## A table of outward shift of the neighbours, maximum shift of a host atom and maximum gap near the Fermi level for point defects in crystals that contain indium

We report the outward shift of the neighbours, maximum shift of a host atom and maximum gap near the Fermi level of 7 point defects in crystals that contain indium, calculated at the PBE level with VASP.

```
crystal     crystal structure                                                     defect  mean outward shift of neighbours (Å)  max. shift of a host atom (Å)  max. gap near the Fermi level (eV)
AlIn2Cu3O6               C2/m  O vacancy (next to 2 Al, 1 Cu and 1 In), cell of 35 atoms                                  -0.1                           0.71                               1.105
Al5In2As6P                 Cm           P-on-Al antisite (site 1 of 5), cell of 28 atoms                                   0.0                           0.12                               0.247
GaInO3                    R3c                        In-on-Ga antisite, cell of 40 atoms                                   0.1                           0.15                               1.497
AlInCu2O4               P-3m1                               Cu vacancy, cell of 31 atoms                                   0.1                           0.09                               1.066
YAl2InN4                P-42m                         Al-on-Y antisite, cell of 32 atoms                                  -0.3                           0.26                               1.250
Al2Ga3InP6               P3m1          In-on-Ga antisite (site 2 of 3), cell of 36 atoms                                   0.1                           0.14                               1.019
Y2ScInN4                  R3m                         Y-on-In antisite, cell of 32 atoms                                   0.0                           0.05                               0.750
```

The maximum gap near the Fermi level and the maximum shift of a host atom broadly rise together: where the maximum gap near the Fermi level is larger, the maximum shift of a host atom is mostly larger. For the In-on-Ga antisite in GaInO3 and the O vacancy in AlIn2Cu3O6 the pattern is reversed: the In-on-Ga antisite in GaInO3 leads in maximum gap near the Fermi level (1.497 eV against 1.105 eV), yet its maximum shift of a host atom is smaller (0.15 Å against 0.71 Å). The maximum shift of a host atom is largest for the O vacancy in AlIn2Cu3O6 (0.71 Å) and smallest for the Y-on-In antisite in Y2ScInN4 (0.05 Å).